For each of 8 crystals of space group C2/m, the table shows the shear modulus and longitudinal speed of sound. These figures were computed with PET-OMat-S, using UPET.

```
crystal     shear modulus (GPa)  longitudinal speed of sound (km/s)
ZnNiPt2                   68.11                               4.299
Fe4Co2NiPt                61.70                               4.795
MnFe2Ni3                  70.03                               5.100
AlAuC2N4                  46.07                               5.385
MnFeCo2                   80.77                               5.607
CoNi2                     96.52                               5.923
RuOs3P8                  129.94                               6.619
TiNb2VO8                  79.90                               7.725
```

In most pairs of crystals, the one with the higher shear modulus also has the higher longitudinal speed of sound. Compare ZnNiPt2 with AlAuC2N4. With 68.11 GPa against 46.07 GPa, ZnNiPt2 has the higher shear modulus. Its longitudinal speed of sound, however, is lower, at 4.299 km/s against 5.385 km/s. The longitudinal speed of sound is highest for TiNb2VO8, at 7.725 km/s, and lowest for ZnNiPt2, at 4.299 km/s.

Whether all of these crystals can be made is not answered by such calculations. Some exist only on paper.